### Crystals that contain silicon: formation energy, Poisson's ratio and transverse speed of sound

MACE was used to calculate the formation energy, Poisson's ratio and transverse speed of sound of 10 crystals that contain silicon with MACE-MPA-0, and the results were entered in the table.

| crystal | structure | formation energy (eV/atom) | Poisson's ratio | transverse speed of sound (km/s) |
|---|---|---|---|---|
| CaLi2Si | Pm-3m | -0.09 | 0.281 | 3.123 |
| RbGaSiO4 | P6_3 | -2.50 | 0.259 | 3.109 |
| CoNi4Si10 | C2/m | -0.39 | 0.355 | 3.444 |
| MgHgSi2S6 | R3 | -0.52 | 0.306 | 2.706 |
| CoRu3Si2Ge2 | Pm | -0.40 | 0.273 | 3.408 |
| SiGeSn2O8 | Cmm2 | -1.98 | 0.257 | 4.367 |
| ZnSiO3 | R-3c | -2.05 | 0.345 | 2.959 |
| NiPt5SiGe3 | Amm2 | -0.47 | 0.356 | 1.989 |
| Sc10Si3Ge3 | P-62m | -0.81 | 0.175 | 4.078 |
| Co2Ni2RuSi10 | R3m | -0.41 | 0.381 | 2.965 |

Of the crystals listed, SiGeSn2O8 had the highest transverse speed of sound, 4.367 km/s, and NiPt5SiGe3 had the lowest transverse speed of sound, 1.989 km/s. The crystals with the higher transverse speed of sound generally had the lower Poisson's ratio.

Not every crystal followed this tendency. CoNi4Si10, with a transverse speed of sound of 3.444 km/s, had a higher transverse speed of sound than RbGaSiO4 (3.109 km/s), yet its Poisson's ratio of 0.355 was higher than the 0.259 of RbGaSiO4. The tendency did not hold for Co2Ni2RuSi10 and MgHgSi2S6 either. Of the two, Co2Ni2RuSi10 had the higher transverse speed of sound (2.965 km/s, against 2.706 km/s for MgHgSi2S6), and yet the Poisson's ratio of Co2Ni2RuSi10, 0.381, was higher than the 0.306 of MgHgSi2S6. A mean transverse speed of sound of 2.799 km/s was found for the 3 crystals that contain nickel, compared with 3.393 km/s for the remainder.

Whether every one of these crystals can be made was not shown by these calculations. Some of them exist only on paper.